This section reports calculated energy above the bulk, layer spacing and mean nearest-neighbour distance for 9 sheets that contain iodine. All values were obtained with PBE+D3(BJ) as implemented in VASP 6.6.1.

| crystal | form | energy above the bulk (J/m²) | layer spacing (Å) | mean nearest-neighbour distance (Å) |
|---|---|---|---|---|
| RhAsI | 2 layers | 0.85 | 5.37 | 2.5502 |
| PtPI | 4 layers | 0.78 | 5.31 | 2.5488 |
| TiPI | 4 layers | 0.71 | 6.03 | 2.5596 |
| CuI | 2 layers | 0.34 | 7.12 | 2.5938 |
| Hg2PI | 3 layers | 0.32 | 7.68 | 2.6147 |
| Cd2AsI | 3 layers | 0.28 | 7.59 | 2.6865 |
| CdI2 | 4 layers | 0.23 | 6.85 | 3.0020 |
| SbI3 | 2 layers | 0.22 | 6.86 | 3.0251 |
| PbI2 | 4 layers | 0.20 | 6.99 | 3.2409 |

As a rule, the crystals whose mean nearest-neighbour distance is larger are those whose energy above the bulk is lower. The tendency is not without exceptions. Not every pair follows the trend, however. RhAsI has a larger mean nearest-neighbour distance than PtPI, with 2.5502 Å compared with 2.5488 Å, but its energy above the bulk of 0.85 J/m² is higher than the 0.78 J/m² of PtPI.